## Data set of volume per atom and density for crystals that contain silicon

For 20 crystals that contain silicon, the table reports the volume per atom and density. These are calculated values: CP2K was used with PBE throughout. The mean atomic mass in the table is not a result of the calculations. It follows directly from the chemical formula.

| crystal | structure | volume per atom (Å³) | mean atomic mass (u) | density (g/cm³) |
|---|---|---|---|---|
| ZrTaSiGe | Pmm2 | 17.729 | 93.22 | 8.732 |
| SiGe4Sn3 | P3m1 | 28.323 | 84.34 | 4.945 |
| TiPtRuSi2 | I-4m2 | 15.383 | 80.04 | 8.640 |
| Si3Sn4C | P3m1 | 25.363 | 71.39 | 4.674 |
| HfCoNiSi2 | I-4m2 | 13.535 | 70.46 | 8.644 |
| VMo3Si4Ge4 | Imm2 | 14.444 | 61.80 | 7.105 |
| Si4Sn3C | Pmm2 | 22.643 | 60.06 | 4.404 |
| TaVSi4 | F222 | 13.829 | 57.37 | 6.889 |
| Si9Ge7 | P3m1 | 21.854 | 47.57 | 3.615 |
| CoRuSi4 | P4/mmm | 13.961 | 45.39 | 5.399 |
| LuTaSi2O8 | I-4m2 | 11.041 | 45.01 | 6.769 |
| CaCu2Si2 | I4/mmm | 16.595 | 44.67 | 4.470 |
| Zr3SiO8 | P2/m | 11.815 | 35.81 | 5.034 |
| Si7Ge | Cmm2 | 21.996 | 33.65 | 2.541 |
| Si2GeSnO8 | Pm | 9.614 | 31.29 | 5.405 |
| Si3GeO8 | P3 | 16.512 | 23.74 | 2.387 |
| Si9C5 | R3m | 12.455 | 22.34 | 2.979 |
| MgSiO3 | R-3 | 9.172 | 20.08 | 3.635 |
| Si3N4 | P31c | 10.694 | 20.04 | 3.112 |
| SiC5 | P3m1 | 7.306 | 14.69 | 3.339 |

In most cases, a crystal whose volume per atom is larger also has a mean atomic mass that is higher, although there are exceptions. Si7Ge and HfCoNiSi2 go against this tendency. The volume per atom of Si7Ge (21.996 Å³) is larger than that of HfCoNiSi2 (13.535 Å³), yet its mean atomic mass (33.65 u) is lower than the mean atomic mass of HfCoNiSi2 (70.46 u). The volume per atom ranges from 7.306 Å³ for SiC5 to 28.323 Å³ for SiGe4Sn3. Among the crystals, 4 contain tin. Their mean volume per atom is 21.486 Å³, compared with 14.270 Å³ for the others.

With PBE, volumes usually come out a little larger than measured, which makes the densities a little too low.